**Computed maximum zone-centre phonon frequency without LO shift, elastic constant C11 and bulk modulus of crystals that contain indium**

Here we have 10 crystals that contain indium, and the table gives their maximum zone-centre phonon frequency without LO shift, elastic constant C11 and bulk modulus as we calculate them with PBEsol in GPAW.

```
crystal        structure  max. phonon at Γ, no LO shift (cm⁻¹)  C11 (GPa)  bulk modulus (GPa)
InAlN2              P3m1                                   707      261.9                 163
InCuO2              R-3m                                   658      180.4                 136
GaInS3               R3c                                   356      142.1                  87
InAs           rock salt                                   124      155.5                  74
AlInSe3              R3c                                   289      120.1                  71
Ga2InSbAs2          P3m1                                   252      104.6                  59
In4SbAs2P          I-42m                                   308       78.8                  56
LiInSi      half-Heusler                                   300      104.1                  55
In4Sb3P            P-43m                                   278       69.1                  49
InTlI2            P4/mmm                                    83       38.9                  24
```

If we scan the maximum zone-centre phonon frequency without LO shift column, InAlN2 comes out on top and InTlI2 ends up at the bottom. The table shows a clear tendency. Crystals whose maximum zone-centre phonon frequency without LO shift is higher mostly have a bulk modulus that is higher too. Compare LiInSi with InAs. With 300 cm⁻¹ against 124 cm⁻¹, LiInSi has the higher maximum zone-centre phonon frequency without LO shift, yet its bulk modulus of 55 GPa comes out lower than the 74 GPa we find for InAs.